### Calculated minimum direct gaps for crystals that contain beryllium

The workflow computed minimum direct gaps for 9 crystals that contain beryllium. It used PBE as the method and Elk as the program. The results are collected in the following table. PBEsol was used for an earlier relaxation of the crystal structures. Mean atomic masses are taken from the chemical formulas. They are not outputs of the calculations.

```
crystal       structure  mean atomic mass (u)  minimum direct gap (eV)
Be2C       antifluorite                    10                    4.161
BeO            wurtzite                    13                    7.650
Na2Be3S4          P-6m2                    22                    2.461
BeS2               Cccm                    24                    1.104
BeSe          NiAs type                    44                    2.457
BeSe           wurtzite                    44                    4.041
BeTe           wurtzite                    68                    2.795
ZnBeCdTe3          P3m1                    95                    1.250
ZnBeHgTe3          P3m1                   110                    0.582
```

For BeO, the minimum direct gap is 7.650 eV. No other crystal in the table reaches this value. At the other end, ZnBeHgTe3 has the smallest minimum direct gap, 0.582 eV. Crystals with a larger minimum direct gap mostly have a lower mean atomic mass.

The tendency does not hold for every pair. For BeTe, the minimum direct gap is larger than for BeS2 (2.795 eV and 1.104 eV), but the mean atomic mass is higher (68 u and 24 u). Of the crystals in the table, 3 contain tellurium. Their mean minimum direct gap is 1.542 eV. For the rest the mean is 3.646 eV.